All entries in the table come from PET-OMat-S calculations in UPET and give the elastic constant C12, elastic constant C33, longitudinal speed of sound and Young's modulus of 10 crystals that contain copper.

| crystal | C12 (GPa) | C33 (GPa) | longitudinal speed of sound (km/s) | Young's modulus (GPa) |
|---|---|---|---|---|
| Fe2Co3Cu3 (P-4m2) | 134.79 | 214.00 | 5.4 | 181.8 |
| NiCu3Ru (I4mm) | 136.57 | 208.97 | 5.2 | 161.5 |
| CdCuAgSiTe4 (I-4) | 36.23 | 54.17 | 3.4 | 44.2 |
| TiTaCuRu (P4mm) | 135.32 | 238.13 | 5.1 | 188.3 |
| Al3NiCu2 (P-3m1) | 101.13 | 253.36 | 5.8 | 120.5 |
| CuSnTeSe (R3m) | 48.42 | 88.94 | 3.5 | 49.2 |
| MnCuSe2 (P3m1) | 54.83 | 95.81 | 3.7 | 20.6 |
| CoCu2SiTe4 (I-42m) | 42.32 | 66.07 | 3.6 | 47.5 |
| Al2CoCu (I4/mmm) | 54.58 | 179.71 | 6.3 | 173.2 |
| CaCuO2 (P4/mmm) | 154.11 | 182.01 | 6.7 | 163.0 |

The elastic constant C33 is usually higher where the elastic constant C12 is higher. The trend does not hold for CaCuO2 and Al3NiCu2, among others: CaCuO2 has the higher elastic constant C12 of the two (154.11 GPa against 101.13 GPa) but a lower elastic constant C33 (182.01 GPa against 253.36 GPa). The elastic constant C33 is highest for Al3NiCu2, at 253.36 GPa, and lowest for CdCuAgSiTe4, at 54.17 GPa.